**How crystals of space group Cmm2 differ in formation energy, density, minimum direct gap and volume per atom**

Collected below are 12 crystals of space group Cmm2 and their formation energy, density, minimum direct gap and volume per atom, each value the result of a PBEsol calculation in GPAW 26.7.0.

| crystal | formation energy (eV/atom) | density (g/cm³) | minimum direct gap (eV) | volume per atom (Å³) |
|---|---|---|---|---|
| Si5GeSn2 | 0.10 | 3.964 | 0.16 | 23.59 |
| Si5Ge3 | 0.01 | 3.526 | 0.32 | 21.10 |
| Mg3Zn2Hg3Se8 | -0.69 | 5.701 | 0.62 | 26.16 |
| TaAu3Te2Se2 | -0.25 | 8.611 | 1.13 | 28.56 |
| Mg3HgSe2S2 | -1.04 | 4.122 | 1.51 | 24.96 |
| TaCu3Te2Se2 | -0.35 | 6.892 | 1.61 | 23.63 |
| TaAg3Te2Se2 | -0.28 | 6.407 | 1.76 | 29.73 |
| HfSiSn2O8 | -2.36 | 7.124 | 2.01 | 11.11 |
| Mg3CdSe2S2 | -1.13 | 3.418 | 2.11 | 24.74 |
| NaSn2BiO6 | -1.55 | 7.016 | 2.18 | 13.38 |
| Li3TaTe2Se2 | -0.78 | 3.950 | 2.31 | 32.32 |
| Hf2GeSnO8 | -2.57 | 8.023 | 2.44 | 11.66 |

- Looking at formation energy alone, Si5GeSn2 leads with 0.10 eV/atom, and Hf2GeSnO8 trails with -2.57 eV/atom.
- Where the formation energy is higher, the minimum direct gap is mostly smaller.
- Not every pair fits. With a formation energy of -0.78 eV/atom, Li3TaTe2Se2 is ahead of HfSiSn2O8 at -2.36 eV/atom, but its minimum direct gap of 2.31 eV is larger than the 2.01 eV of HfSiSn2O8.
- On average, the formation energy comes to -2.16 eV/atom for the 3 crystals that contain oxygen, and to -0.49 eV/atom for the rest.
- The formation energy climbs steadily along TaCu3Te2Se2 -0.35 eV/atom, TaAg3Te2Se2 -0.28 eV/atom, TaAu3Te2Se2 -0.25 eV/atom, where one element is swapped for the next one down its group.

A word of caution: calculations like these do not show that each crystal can be made, and some have never existed outside of paper.